Below: ionisation energy, minimum direct gap and electron affinity for 11 films with (110) faces, as calculated with LDA in GPAW 26.7.0. The crystal structures had been relaxed with PBEsol before these calculations.

| crystal | crystal structure | film | ionisation energy (eV) | minimum direct gap (eV) | electron affinity (eV) |
|---|---|---|---|---|---|
| AlP(110) | zinc blende | 9.7 Å | 5.77 | 1.2 | 4.836 |
| Pb2SeS(110) | P2/m | 11.0 Å | 4.85 | 0.6 | 4.220 |
| CuInS2(110) | I-42d | 7.8 Å | 5.22 | 0.7 | 4.521 |
| SiC(110) | zinc blende | 9.3 Å, H-capped | 5.26 | 2.0 | 3.306 |
| GaAlAs2(110) | Pmn2_1 | 10.8 Å | 5.03 | 1.0 | 4.090 |
| AgGaS2(110) | I-42d | 10.0 Å | 6.16 | 1.6 | 4.571 |
| MgWO4(110) | I4_1/amd | 7.1 Å | 7.47 | 3.6 | 3.843 |
| CsTlICl(110) | P4mm | 17.1 Å | 5.10 | 2.5 | 2.554 |
| Hg2SeS(110) | Pmc2_1 | 11.0 Å | 5.61 | 0.4 | 5.212 |
| Zn2SeO(110) | – | 8 Å, O at the surface | 5.78 | 0.5 | 5.315 |
| InAlN2(110) | I-42d | 6.6 Å | 5.59 | 1.3 | 4.613 |

The largest minimum direct gap in the table was found for MgWO4(110), at 3.6 eV. The smallest minimum direct gap was that of Hg2SeS(110), at 0.4 eV. A larger electron affinity tended to go with a smaller minimum direct gap in this table. AlP(110) and Pb2SeS(110) were one exception. Although AlP(110) had the larger electron affinity (4.836 eV, against 4.220 eV for Pb2SeS(110)), its minimum direct gap of 1.2 eV was larger than the 0.6 eV of Pb2SeS(110).